We calculate the formation energy and minimum direct gap of 9 crystals of three elements with HSE06, using VASP, and collect the results in the table below.

| crystal | formation energy (eV/atom) | minimum direct gap (eV) |
|---|---|---|
| NaBF4 (Cmcm) | -3.090 | 10.49 |
| NaGaS2 (I-42d) | -1.066 | 3.84 |
| CsBaI3 (Cmcm) | -1.966 | 4.88 |
| MgHfN2 (I4_1/amd) | -1.627 | 1.80 |
| ZrCdO3 (R-3) | -2.600 | 4.98 |
| HgPb4Te5 (C2/m) | -0.368 | 1.04 |
| NbRuBi (half-Heusler) | -0.276 | 2.24 |
| Ge2Bi2S5 (Cm) | -0.217 | 1.08 |
| LaAlSe3 (R-3c) | -1.511 | 1.31 |

The formation energy is highest for Ge2Bi2S5, at -0.217 eV/atom, and lowest for NaBF4, at -3.090 eV/atom. As the formation energy rises, the minimum direct gap tends to fall. NaGaS2 and MgHfN2 go against the tendency. The formation energy of NaGaS2 is higher (-1.066 eV/atom, compared with -1.627 eV/atom), and still its minimum direct gap is larger: 3.84 eV compared with 1.80 eV.